### Computed density of states near the Fermi level, lattice parameter b and density of crystals of space group Pm that contain tin

Calculations with r2SCAN+D3(BJ) in VASP gave density of states near the Fermi level, lattice parameter b and density for 7 crystals of space group Pm that contain tin. The table collects the results. Unlike the other columns, the mean atomic mass follows directly from the formula.

```
crystal	mean atomic mass (u)	DOS within 0.2 eV of the Fermi level (states/eV per atom)	b (Å)	density (g/cm³)
Ag2AuSn	133	0.27	4.8159	11.95
CuAg2Sn	99	0.25	4.5781	9.76
HfSnTe2Se2	118	0.18	3.8310	6.66
TiSnSe3S	73	0.23	3.6385	5.11
TaSnSe2S2	87	0.38	3.6109	6.06
TaSnSeS3	79	0.39	3.5859	5.72
VSnSe2S2	65	0.40	3.5367	4.92
```

In most pairs of crystals, the one with the higher density also has the larger lattice parameter b. One exception is TaSnSe2S2. Its density of 6.06 g/cm³ exceeds the 5.11 g/cm³ of TiSnSe3S. Its lattice parameter b, 3.6109 Å, is nevertheless smaller than the 3.6385 Å of TiSnSe3S. Not every crystal listed here is known to be makeable. Some exist only as calculated structures.